Crystals that contain magnesium: bulk modulus and density

We use VASP to calculate, with r2SCAN+D3(BJ), the bulk modulus and density of 14 crystals that contain magnesium. The table collects the results.

| crystal | structure | bulk modulus (GPa) | density (g/cm³) |
|---|---|---|---|
| Mg3I5Cl | P31m | 17 | 4.18 |
| Mg3ICl5 | P31m | 20 | 2.81 |
| MgBr2 | CdI2 type | 21 | 3.87 |
| MgCl2 | CdI2 type | 25 | 2.42 |
| Mg4Te3Se | Pmm2 | 42 | 3.73 |
| Mg3Sb2 | P-3m1 | 49 | 4.11 |
| Mg2AsCl | P3m1 | 50 | 2.93 |
| MgSnAs2 | I-42d | 56 | 4.48 |
| Mg2SeS | P-4m2 | 58 | 2.77 |
| Mg2Si | antifluorite | 61 | 2.05 |
| MgGeAs2 | I-42d | 63 | 4.22 |
| MgSiAs2 | I-42d | 69 | 3.65 |
| Mg3P2 | P-3m1 | 70 | 2.36 |
| MgO | rock salt | 176 | 3.68 |

The bulk modulus does not follow the density in any clear way across these crystals. Mg4Te3Se and MgO have nearly the same density, 3.73 g/cm³ and 3.68 g/cm³, yet their bulk modulus differs clearly: 42 GPa against 176 GPa.